### Results for point defects in crystals that contain niobium: maximum atomic spin moment, maximum gap near the Fermi level and distance to the site's neighbours

The values in the table come from r2SCAN calculations in the unnamed plane-wave code and give the maximum atomic spin moment, maximum gap near the Fermi level and distance to the site's neighbours of 8 point defects in crystals that contain niobium.

| crystal | crystal structure | defect | max. spin moment of an atom (μB) | max. gap near the Fermi level (eV) | mean distance to neighbours (Å) |
|---|---|---|---|---|---|
| HfNb3O6 | R-3 | Ta-doped, cell of 40 atoms | 0.1 | 0.92 | 2.0164 |
| Ba2LaNbO6 | C2/m | 25% Sn | 0.1 | 3.54 | 2.0715 |
| NbGaO4 | C2/m | Pb-doped, cell of 36 atoms | 0.2 | 1.97 | 2.2723 |
| Ta3NbN4O4 | Cm | Ti-doped, cell of 48 atoms | 0.2 | 2.12 | 2.0300 |
| K3NbO8 | I-42m | 16.7% Ca | 0.3 | 2.87 | 2.7619 |
| NbTl3S4 | I-43m | 8.33% Hg | 0.3 | 1.37 | 2.9728 |
| NbInO4 | P2/c | P-doped, cell of 24 atoms | 0.5 | 1.27 | 2.3980 |
| LiNbO3 | R3c | Ir-doped, cell of 40 atoms | 0.9 | 1.48 | 1.9646 |

The maximum gap near the Fermi level ranges from 0.92 eV for Ta-doped HfNb3O6 to 3.54 eV for Ba2LaNbO6 with 25% Sn. Across the table, the maximum gap near the Fermi level gives no clear indication of the maximum atomic spin moment.